# Computed band gaps of some crystals of three elements

Here we compare 10 crystals of three elements by their band gaps. The values are not measured but calculated, with G0W0@PBEsol in VASP. Before these calculations, the structures were relaxed with r2SCAN+rVV10. The mean atomic mass needs no calculation of this kind, since it follows from the formula alone.

| crystal | structure | mean atomic mass (u) | band gap (eV) |
|---|---|---|---|
| AlBN2 | Pmm2 | 16.45 | 4.0 |
| Ge2OF2 | C2/m | 39.85 | 4.7 |
| WMo3S8 | Pmm2 | 60.68 | 1.3 |
| W2MoO6 | P3m1 | 62.18 | 1.1 |
| WMo3Se8 | Pmm2 | 91.95 | 1.2 |
| AlGeTe3 | P-31m | 96.48 | 1.5 |
| InGeTe3 | P-31m | 114.05 | 0.8 |
| W2TeSe3 | P3m1 | 122.03 | 1.2 |
| Ge2Bi2Te5 | P-3m1 | 133.47 | 0.8 |
| Pb2TeSe | Pmn2_1 | 155.24 | 0.8 |

On the whole, the band gap is smaller where the mean atomic mass is higher, though the tendency is not without exceptions. Compare AlGeTe3 with W2MoO6. The mean atomic mass of AlGeTe3 is 96.48 u, that of W2MoO6 62.18 u, and yet the band gap of AlGeTe3 (1.5 eV) is larger than that of W2MoO6 (1.1 eV). If we separate the 5 crystals that contain tellurium from the rest, we find a mean band gap of 1.0 eV for them and of 2.5 eV for the others.